Table of lattice parameter a and density for crystals of space group I4/m

Calculated quantities: lattice parameter a and density. Set: 7 crystals of space group I4/m. Method: PBE+D3(BJ). Program: CP2K.

\begin{tabular}{lrr}
\hline
crystal & a (Å) & density (g/cm³) \\
\hline
Mg4ZnSe5 & 8.6146 & 4.579 \\
Tl2Te5 & 8.0455 & 7.162 \\
In2Te5 & 8.0422 & 6.050 \\
B2Te5 & 7.7059 & 6.009 \\
Mg4CdO5 & 6.9304 & 4.576 \\
Mg4ZnO5 & 6.7480 & 4.155 \\
Mg4CuO5 & 6.7446 & 4.154 \\
\hline
\end{tabular}

Crystals with a larger lattice parameter a mostly have a higher density as well. Compare Mg4ZnSe5 (lattice parameter an 8.6146 Å, density 4.579 g/cm³) with In2Te5 (lattice parameter an 8.0422 Å, density 6.050 g/cm³). Here the crystal with the larger lattice parameter a has the lower density. Of all entries, Mg4ZnSe5 has the largest lattice parameter a, 8.6146 Å, and Mg4CuO5 the smallest, 6.7446 Å. For the subset of 3 crystals that contain oxygen, the average lattice parameter a is 6.8077 Å. The complementary subset averages 8.1021 Å.